The table lists the volume per atom and density of 15 crystals of space group I4/mmm that contain silicon, calculated with SevenNet-l3i5 in SevenNet. The mean atomic mass is simply worked out from the formula, not obtained from the calculations.

| crystal | mean atomic mass (u) | volume per atom (Å³) | density (g/cm³) |
|---|---|---|---|
| Zn2SiO4 | 31.83 | 9.511 | 5.6 |
| CrSi2 | 36.06 | 11.935 | 5.0 |
| Sr2SiO4 | 38.19 | 12.364 | 5.1 |
| Co2NiSi6 | 38.34 | 12.917 | 4.9 |
| CoNi4Si10 | 38.30 | 13.211 | 4.8 |
| HfNi2Si2 | 70.41 | 13.658 | 8.6 |
| WSi2 | 80.00 | 13.695 | 9.7 |
| CoPt2Si6 | 68.62 | 14.824 | 7.7 |
| CaNi2Si2 | 42.73 | 15.364 | 4.6 |
| LaFe2Si2 | 61.35 | 16.289 | 6.3 |
| CaCu2Si2 | 44.67 | 16.302 | 4.5 |
| YRu2Si2 | 69.44 | 16.837 | 6.8 |
| CeIr2Si2 | 116.15 | 17.029 | 11.3 |
| CaPd2Si2 | 61.82 | 17.736 | 5.8 |
| LaPt2Si2 | 117.05 | 18.558 | 10.5 |

Of the crystals in the table, LaPt2Si2 has the largest volume per atom (18.558 Å³) and Zn2SiO4 has the smallest volume per atom (9.511 Å³). The volume per atom mostly follows the mean atomic mass: crystals with a higher mean atomic mass generally show a larger volume per atom.

Not every pair follows the tendency. HfNi2Si2 has the higher mean atomic mass (70.41 u, compared with 44.67 u for CaCu2Si2), yet its volume per atom is smaller (13.658 Å³, compared with 16.302 Å³). Among the crystals, 3 contain calcium. Their mean volume per atom is 16.467 Å³, while the other crystals have a mean of 14.236 Å³.